Calculated density of states near the Fermi level, mean nearest-neighbour distance and density of crystals of space group R-3m that contain carbon

The table below gives the density of states near the Fermi level, mean nearest-neighbour distance and density of 8 crystals of space group R-3m that contain carbon, which I calculated with r2SCAN in VASP. The mean atomic mass is not a calculated result but follows directly from the formula.

| crystal | DOS within 0.2 eV of the Fermi level (states/eV per atom) | mean nearest-neighbour distance (Å) | mean atomic mass (u) | density (g/cm³) |
|---|---|---|---|---|
| Hf2Ti3C5 | 0.13 | 2.22 | 56.06 | 8.382 |
| Hf4WC5 | 0.18 | 2.27 | 95.79 | 13.333 |
| Ti4WC5 | 0.21 | 2.16 | 43.54 | 7.103 |
| ZrTa3C4 | 0.27 | 2.25 | 85.26 | 12.240 |
| ZrNb3C4 | 0.32 | 2.27 | 52.25 | 7.351 |
| TaVCN | 0.38 | 2.12 | 64.48 | 10.733 |
| ZrV3C4 | 0.48 | 2.13 | 36.51 | 6.114 |
| W2GeC | 0.54 | 2.28 | 113.08 | 13.909 |

I find the largest value of density of states near the Fermi level for W2GeC, 0.54 states/eV per atom, and the smallest for Hf2Ti3C5, 0.13 states/eV per atom. In this set, knowing the density of states near the Fermi level of a crystal tells little about its density. I find a steady decrease in density of states near the Fermi level as one element moves down its group: ZrV3C4 0.48 states/eV per atom, ZrNb3C4 0.32 states/eV per atom, ZrTa3C4 0.27 states/eV per atom.